The table gives the distance to the site's neighbours and change in volume per atom of 6 indium-doped crystals that contain tellurium, all of which I computed at the r2SCAN+D3(BJ) level using the unnamed plane-wave code.

<table>
<tr><th>crystal</th><th>crystal structure</th><th>defect</th><th>mean distance to neighbours (Å)</th><th>change in volume (%)</th></tr>
<tr><td>Cd4TeS3</td><td>R-3m</td><td>In-doped, cell of 32 atoms</td><td>2.7116</td><td>0.6</td></tr>
<tr><td>ZnCuAgSnTe4</td><td>I-4</td><td>In-doped, cell of 32 atoms</td><td>2.7950</td><td>-0.5</td></tr>
<tr><td>ZnCd5Te5S</td><td>P3m1</td><td>In-doped, cell of 36 atoms</td><td>2.8000</td><td>0.8</td></tr>
<tr><td>As2Te3</td><td>R-3m</td><td>In-doped, cell of 35 atoms</td><td>2.8265</td><td>-0.8</td></tr>
<tr><td>TiTe2</td><td>CdI2 type</td><td>In-doped, cell of 27 atoms</td><td>2.9196</td><td>2.8</td></tr>
<tr><td>ZrSnTe4</td><td>P-3m1</td><td>In-doped, cell of 24 atoms</td><td>2.9391</td><td>-0.2</td></tr>
</table>

Sorting the crystals by distance to the site's neighbours reveals no clear pattern in the change in volume per atom. I find the largest distance to the site's neighbours for In-doped ZrSnTe4 and the smallest for In-doped Cd4TeS3, at 2.9391 Å and 2.7116 Å respectively.